For each of 17 films that contain lithium, the file records the minimum direct gap, ionisation energy and electron affinity as calculated with HSE06@PBE using GPAW 26.7.0. The crystal structures had been relaxed beforehand with PBE, not with the method used for these calculations.

| crystal | crystal structure | film | minimum direct gap (eV) | ionisation energy (eV) | electron affinity (eV) |
|---|---|---|---|---|---|
| NaLiC2(100) | Imm2 | 8.1 Å | 4.844 | 5.6 | 0.8 |
| LiBO2(110) | I-42d | 7.4 Å | 7.299 | 7.9 | 0.8 |
| Li2O(111) | antifluorite | 13.4 Å | 4.322 | 5.2 | 0.9 |
| Na2LiF3(10-10) | P-3m1 | 11.0 Å | 7.237 | 8.5 | 1.3 |
| LiO(11-20) | P6_3/mmc | 4.7 Å | 4.135 | 5.8 | 1.7 |
| Li2ZrO3(010) | C2/c | 13.6 Å | 4.908 | 6.6 | 1.8 |
| CaLiAs(10-10) | P-62m | 12.4 Å | 1.392 | 3.3 | 1.9 |
| Li6TeO6(10-11) | R-3 | 10.0 Å | 4.386 | 6.3 | 1.9 |
| LiPN2(110) | I-42d | 4.8 Å | 4.292 | 6.6 | 2.3 |
| Na3Li3Sb2(11-20) | P3m1 | 12.7 Å | 1.361 | 4.0 | 2.6 |
| Li2AlGaO4(010) | C2/m | 5.8 Å | 4.779 | 7.6 | 2.8 |
| LiGaS2(11-20) | R3m | 3.6 Å | 4.308 | 7.3 | 3.0 |
| Li4CdP2(11-20) | R-3m | 6.6 Å | 1.741 | 4.7 | 3.2 |
| LiZnN(110) | – | 10 Å, Li at the surface | 1.487 | 4.7 | 3.2 |
| Li2Zn3InN3(110) | – | 10 Å, In at the surface | 1.744 | 4.9 | 3.2 |
| Li2Nb2SeO5(10-11) | – | 9 Å, Se at the surface | 3.457 | 7.2 | 3.8 |
| LiGaO2(110) | P4/mmm | 4.2 Å | 3.041 | 7.2 | 4.4 |

LiBO2(110) has the largest minimum direct gap of all entries, at 7.299 eV. At the other end is Na3Li3Sb2(11-20), with 1.361 eV. As a rule, though not without exception, a larger minimum direct gap is accompanied by a higher ionisation energy in this set. NaLiC2(100) and Li2Nb2SeO5(10-11) go against this tendency. The minimum direct gap of NaLiC2(100) is larger (4.844 eV compared with 3.457 eV), but its ionisation energy, at 5.6 eV, is lower than the 7.2 eV of Li2Nb2SeO5(10-11). Li2O(111) and LiGaS2(11-20) have nearly the same minimum direct gap (4.322 eV and 4.308 eV) but clearly different values of ionisation energy (5.2 eV and 7.3 eV).